For each of 8 point defects in crystals that contain copper, the table shows the density of states near the Fermi level and substitution energy. These figures were computed with PBEsol, using VASP.

\begin{tabular}{lrrrr}
\hline
crystal & crystal structure & defect & DOS within 0.4 eV of the Fermi level (states/eV per atom) & substitution energy (eV) \\
\hline
CoNiCu4 & R-3m & Ga-doped, cell of 24 atoms & 1.00 & -0.90 \\
Co2Cu & P-3m1 & Ni-doped, cell of 27 atoms & 0.88 & -0.01 \\
Al2CuIr & P6\_3mc & Au-doped, cell of 32 atoms & 0.36 & 0.56 \\
TlCu2Te2 & I4/mmm & Mn-doped, cell of 25 atoms & 0.35 & 0.04 \\
In2CuAu3 & P4mm & Ag-doped, cell of 24 atoms & 0.31 & 0.33 \\
Al3CoCuIr & P4mm & Ga-doped, cell of 24 atoms & 0.30 & 0.75 \\
Al2Cu & P-3m1 & Ga-doped, cell of 27 atoms & 0.26 & 0.08 \\
Ca2CuBr2O2 & – & Se-doped, sheet, cell of 28 atoms & 0.19 & 2.11 \\
\hline
\end{tabular}

As a rule here, the density of states near the Fermi level is lower in crystals whose substitution energy is higher. Au-doped Al2CuIr and Ga-doped Al2Cu go against this. Although Au-doped Al2CuIr has the higher substitution energy of the two (0.56 eV and 0.08 eV), its density of states near the Fermi level of 0.36 states/eV per atom is higher than the 0.26 states/eV per atom of Ga-doped Al2Cu. Ga-doped CoNiCu4 has the highest density of states near the Fermi level in the table, 1.00 states/eV per atom. The lowest density of states near the Fermi level belongs to Se-doped Ca2CuBr2O2, at 0.19 states/eV per atom. Of the crystals listed, 3 contain cobalt. Their mean density of states near the Fermi level is 0.73 states/eV per atom, while the remaining crystals average 0.29 states/eV per atom.

The defects carry no charge. Atoms removed or added are exchanged with the pure elements.